We calculate elastic constant C12, longitudinal speed of sound, elastic constant C11 and elastic constant C44 for 12 crystals that contain oxygen with MACE-MPA-0, running MACE, and list the results below.

```
crystal            structure  C12 (GPa)  longitudinal speed of sound (km/s)  C11 (GPa)  C44 (GPa)
Ca2MgO3                P-3m1         73                               8.008     209.74      78.55
CaNbO3      cubic perovskite         99                               7.824     376.17      38.05
HfSiO4              I4_1/amd         78                               7.264     391.05     105.40
Mn2NiSnO6                 R3        153                               6.828     288.30      71.46
Ba2YNbO6               Fm-3m         76                               6.182     245.28      59.23
ZrHfTiGeO8               I-4        159                               6.029     360.21      38.12
LiHf2BiO6              Fm-3m         94                               5.721     328.34      47.49
Ba2YTaO6              P4/mmm         76                               5.716     253.22      54.55
Sr2WO4                I4/mmm         76                               5.316     229.68      46.79
Li2NbAsO6                 R3         91                               5.206     196.41      13.48
HfNiBi2O6                 R3        114                               4.368     203.97      49.92
GaPO4                    I-4        -12                               4.254      59.95      20.80
```

The elastic constant C11 and the longitudinal speed of sound tend to rise together here: a higher elastic constant C11 usually comes with a higher longitudinal speed of sound. ZrHfTiGeO8 and Ca2MgO3 do not fit the tendency. With the higher elastic constant C11 (360.21 GPa against 209.74 GPa), ZrHfTiGeO8 still has the lower longitudinal speed of sound (6.029 km/s against 8.008 km/s). Ca2MgO3 has the highest longitudinal speed of sound in the table, at 8.008 km/s, and GaPO4 the lowest, at 4.254 km/s.